The table below lists the bulk modulus, Young's modulus, elastic constant C33 and minimum optical phonon frequency of 12 crystals of space group P4/mmm that contain oxygen, all calculated with MACE-MPA-0 in MACE 0.3.16.

```
crystal     bulk modulus (GPa)  Young's modulus (GPa)  C33 (GPa)  min. optical phonon at Γ (cm⁻¹)
SrTiAl2O6                184.0                  263.4        352                           -314.6
LaHf2AgO6                181.2                  199.6        329                            -56.2
LaTi2AgO6                193.2                  216.5        311                             40.2
HfTiGe2O6                163.1                  161.6        294                           -251.5
Ba2HfTaO6                155.8                  204.8        278                             79.3
La3Al2CoO9               173.2                  250.8        275                             55.6
LiSn2BiO6                149.9                  175.2        272                           -256.3
TiAl2PbO6                169.0                  217.4        264                           -334.3
Ba2TaOsO6                167.7                  177.6        257                             91.5
Ba2SrRu3O9               162.5                  159.2        227                             67.7
CaRu2PbO6                170.4                  124.1        225                           -111.5
CaAl2PbO6                129.5                  158.4        204                            -72.1
```

Of all the entries, Ba2TaOsO6 shows the highest minimum optical phonon frequency (91.5 cm⁻¹) and TiAl2PbO6 the lowest (-334.3 cm⁻¹). Comparing the minimum optical phonon frequency with the elastic constant C33 row by row, no consistent pattern shows up. The 3 crystals that contain barium have a mean minimum optical phonon frequency of 79.5 cm⁻¹, against -144.5 cm⁻¹ for the rest. Where the phonon frequencies in this table come out negative, they stand for imaginary modes. That tells you the structure is not stable in this form.